Worked example: band gaps of crystals of three elements

Consider the 9 crystals of three elements in the table below, whose band gaps have been obtained from HSE06 calculations run in VASP 6.6.1. Before these calculations, the structures were relaxed with r2SCAN, a different method. The mean atomic mass is simply obtained from the formula of each crystal, not from the calculations.

```
crystal            mean atomic mass (u)  band gap (eV)
AlMoO4 (Cmmm)                        31           0.00
TiGaN2 (P4/mmm)                      36           0.00
AlGa4N5 (I-4m2)                      38           3.46
Cu2SnS3 (Imm2)                       57           0.52
Ba3PdO4 (I4/mmm)                     73           3.71
Cd4TeSe3 (P-43m)                    102           1.40
Cd2PbSe3 (P3m1)                     111           1.66
Cu3BiTe4 (I-42m)                    114           0.00
CdSn3Te4 (P4/mmm)                   122           0.00
```

No clear connection between the mean atomic mass and the band gap can be read from these values.